The maximum zone-centre phonon frequency without LO shift and effective electron mass shown for these 9 crystals that contain arsenic are calculated values, obtained with PBE in VASP.

```
crystal	structure	max. phonon at Γ, no LO shift (cm⁻¹)	electron mass (mₑ)
BaSr2AsP	P4mm	247.11	0.29
Ca2Mg4Bi3As	Cm	273.02	0.05
CrCuAsBr	R3m	289.62	0.84
Na4VSbAs4	I222	331.23	1.31
Ga7As2P5	R3m	369.64	0.08
Al4Ga3As7	R3m	370.10	0.06
Al4GaAs5	R3m	371.91	0.09
MgSiAs2	I-42d	376.73	0.36
AlGa6As5P2	Cm	401.69	0.05
```

Among the 4 crystals that contain gallium, the mean effective electron mass is 0.07 mₑ, compared with 0.57 mₑ among the others. Knowing the effective electron mass of a crystal here says little about its maximum zone-centre phonon frequency without LO shift.